## Table of ionisation energy, band gap and electron affinity for single layers

This table lists the ionisation energy, band gap and electron affinity of 6 single layers, calculated with HSEsol in VASP. These calculations start from structures that were relaxed with r2SCAN+rVV10 beforehand.

```
crystal   ionisation energy (eV)  band gap (eV)  electron affinity (eV)
BN                           6.6           5.71                     0.9
WMoSe4                       5.7           1.96                     3.7
SnPS3                        6.2           2.27                     4.0
CoC2S2N2                     5.8           1.78                     4.0
PbIF                         7.2           3.09                     4.1
PbBi2Te4                     5.8           1.42                     4.4
```

PbIF comes out on top for ionisation energy with 7.2 eV, while WMoSe4 sits at the bottom with 5.7 eV. The band gap and the ionisation energy mostly move together, so a larger band gap usually means a higher ionisation energy. Compare WMoSe4 with PbBi2Te4. Although the band gap of WMoSe4 is larger (1.96 eV against 1.42 eV), its ionisation energy is lower, at 5.7 eV against 5.8 eV.